We now look at 16 point defects in crystals that contain gallium. Their density of states near the Fermi level and defect formation energy, as given below, come from PBEsol calculations carried out in VASP.

```
crystal,crystal structure,defect,DOS within 0.4 eV of the Fermi level (states/eV per atom),defect formation energy (eV)
Hf2GaSb3,P-4m2,"Sb-on-Hf antisite, cell of 24 atoms",0.398,3.127
AlGaRu2,P4/mmm,"Ru-on-Al antisite, cell of 32 atoms",0.828,2.354
YGa2,P6/mmm,"Ga interstitial, cell of 25 atoms",0.349,2.050
GaMoAs,Fmm2,"Mo vacancy, +0.8% biaxial strain in the (110) plane, cell of 26 atoms",0.294,1.907
SrAl2Ga2,Imm2,"Sr-on-Al antisite (5-fold site), cell of 25 atoms",0.265,1.810
Ga2InAu2,P6_3/mmc,"Au vacancy, cell of 29 atoms",0.365,1.422
Al2Ga2PN3,P3m1,"Li interstitial, cell of 33 atoms",0.117,1.415
GaAlP2,P4/mmm,"Al-on-P antisite (next to 4 Al and 2 Ga), cell of 32 atoms",0.354,1.311
Al4Ga2As3N3,P3m1,"As-on-N antisite (next to 4 Al), cell of 36 atoms",0.126,1.055
Ga2InSb2As,P3m1,"As-on-In antisite, cell of 24 atoms",0.166,1.048
Ga2InBi2Sb,P3m1,"Bi-on-In antisite, cell of 24 atoms",0.168,1.031
AlGaBi2,P3m1,"Al vacancy, cell of 35 atoms",0.244,0.862
GaFe6Bi,P-6m2,"Fe vacancy (site 2 of 2), cell of 23 atoms",0.831,0.641
Al4Ga,C2/m,"Al vacancy (next to 9 Al and 3 Ga), cell of 34 atoms",0.401,0.631
LiGa2Cd,P2/m,"Ga-on-Cd antisite (site 2 of 2), cell of 24 atoms",0.346,0.045
Ti6Al5Ga,C2/m,"Ga-on-Al antisite (site 1 of 3), cell of 36 atoms",0.847,-0.228
```

The highest density of states near the Fermi level in the table belongs to the Ga-on-Al antisite in Ti6Al5Ga (0.847 states/eV per atom). The lowest density of states near the Fermi level belongs to the Li interstitial in Al2Ga2PN3 (0.117 states/eV per atom). Knowing the defect formation energy of a crystal here tells us little about its density of states near the Fermi level.

All defects considered here are neutral. Their energies are given for atoms exchanged with the pure elements.